Listed here are the substitution energy and density of states near the Fermi level of 12 magnesium-doped crystals, each value calculated with PBEsol in VASP 6.6.1.

```
crystal,crystal structure,defect,substitution energy (eV),DOS within 0.4 eV of the Fermi level (states/eV per atom)
Ga2SbP,P3m1,"Mg-doped, cell of 36 atoms",-0.7,0.11
Zn3Pt3Ge2,Pm,"Mg-doped, cell of 32 atoms",-0.6,0.32
GaIn2SbAs2,P3m1,"Mg-doped, cell of 24 atoms",-0.4,0.13
MnNi6Pt,Fm-3m,"Mg-doped, cell of 32 atoms",-0.3,1.21
MnCrAs,P4/nmm,"Mg-doped, cell of 24 atoms",0.1,0.83
Cu2Sb,P4/nmm,"Mg-doped, cell of 24 atoms",0.1,0.30
Al,hcp,"Mg-doped, cell of 48 atoms",0.2,0.39
AlGaSbP,R3m,"Mg-doped, cell of 28 atoms",0.5,0.13
Ti3Al5Co4,Pm,"Mg-doped, cell of 24 atoms",1.3,0.72
Hf2Mn,Fd-3m,"Mg-doped, cell of 24 atoms",1.8,0.99
LiC6,P6/mmm,"Mg-doped, −3% biaxial strain in the (0001) plane, cell of 42 atoms",2.1,0.16
ZrTiC2,R-3m,"Mg-doped, cell of 28 atoms",4.6,0.26
```

- The density of states near the Fermi level of Mg-doped MnNi6Pt, 1.21 states/eV per atom, is the highest in the table, and that of Mg-doped Ga2SbP, 0.11 states/eV per atom, is the lowest.
- Knowing the substitution energy of a crystal in this table tells little about its density of states near the Fermi level.
- Averaged over the 3 crystals that contain manganese, the density of states near the Fermi level is 1.01 states/eV per atom. For the rest it is 0.28 states/eV per atom.

All defects are treated as neutral. Their energies refer to exchange of atoms with the pure elements.